The values in the following table are the mean nearest-neighbour distance and shear modulus of 12 crystals of space group Pm-3m. I obtained them from PET-OMAD-S calculations carried out in UPET 0.3.1.

```
crystal,mean nearest-neighbour distance (Å),shear modulus (GPa)
As,2.6941,45
KNa3Cl4,2.9091,13
Ca3SnS,2.8398,28
AlIn3N4,2.2696,114
Ga3AlAs4,2.6456,25
La3ScP4,2.9293,24
Cu3AgBr4,2.6974,9
Li4I3Br,2.8981,15
MgZn3O4,2.1276,86
GaIn3N4,2.2854,106
K4H3Br,3.0404,9
SrCa3S4,2.8644,38
```

The mean nearest-neighbour distance ranges from 2.1276 Å for MgZn3O4 to 3.0404 Å for K4H3Br. Where one crystal has a larger mean nearest-neighbour distance than another, its shear modulus is usually lower. Compare La3ScP4 and Cu3AgBr4. Although the mean nearest-neighbour distance of La3ScP4 (2.9293 Å) is larger than that of Cu3AgBr4 (2.6974 Å), the shear modulus of La3ScP4 (24 GPa) is higher than that of Cu3AgBr4 (9 GPa).